The table collects PBEsol results from GPAW for the band gap and lattice parameter a of 9 crystals with the cubic perovskite structure that contain fluorine.

```
crystal  band gap (eV)  a (Å)
CsSrF3            6.29  4.742
KCaF3             6.23  4.412
RbCdF3            2.99  4.406
KSnF3             1.43  4.640
CsNiF3            1.14  4.144
KCrF3             0.00  4.123
NaMnF3            0.00  4.154
KFeF3             0.00  4.093
KCuF3             0.00  4.008
```

Of all crystals listed, CsSrF3 shows the largest lattice parameter a, at 4.742 Å, while KCuF3 shows the smallest, at 4.008 Å. In most cases, the crystal with the larger lattice parameter a also has the larger band gap. Compared with KCaF3, KSnF3 has a larger lattice parameter a (4.640 Å against 4.412 Å) but a smaller band gap (1.43 eV against 6.23 eV), contrary to the trend. Close agreement in lattice parameter a, 4.412 Å for KCaF3 and 4.406 Å for RbCdF3, comes with a clear difference in band gap, 6.23 eV and 2.99 eV.